### Crystals that contain lead: shear modulus, elastic constant C13 and elastic constant C44

Below you find the shear modulus, elastic constant C13 and elastic constant C44 of 14 crystals that contain lead. None of these values were measured. They were calculated with PET-OMat-S in UPET 0.3.1. The mean atomic mass was not computed by the program. It is simply worked out from the formula.

```
crystal,shear modulus (GPa),mean atomic mass (u),C13 (GPa),C44 (GPa)
Si4PbC5 (I-4m2),143,38,106,162
Si2PbC3 (P6_3mc),108,50,56,86
Si3Pb2C5 (P3m1),95,56,62,78
CaFe2PbO6 (P4/mmm),76,45,87,81
V3Mn3SnPb (P-6m2),54,80,64,58
LaRu3Pb2 (P6/mmm),48,143,90,58
Ru2SnPbO6 (P4/mmm),48,62,128,48
SnPbSeO2 (P4/mmm),46,87,29,24
Si7Ge2Pb (R3m),39,55,36,30
Pb5TeS4 (R-3m),25,129,36,39
Pb2TeS (P4/mmm),23,144,15,13
Li2MgGe2Pb (R3m),20,65,22,19
BaMnPb2 (I4/mmm),10,152,16,8
CaAl2SiPb (P3m1),5,66,33,2
```

Which crystal has the highest shear modulus? The answer is Si4PbC5, with 143 GPa. The lowest shear modulus is found for CaAl2SiPb, with 5 GPa. A pattern appears when we sort by shear modulus. As the shear modulus becomes higher, the elastic constant C44 mostly becomes higher. Some crystals may break the pattern. Not every crystal follows this trend. Compare SnPbSeO2 with Pb5TeS4. SnPbSeO2 has the higher shear modulus of the two, 46 GPa against 25 GPa. Yet its elastic constant C44 is lower, 24 GPa against 39 GPa. Take the 3 crystals that contain carbon. Their shear modulus averages 115 GPa. The other crystals average 36 GPa. Not every crystal here has been made. Some exist only on paper, and calculations of this kind cannot tell us which ones can be.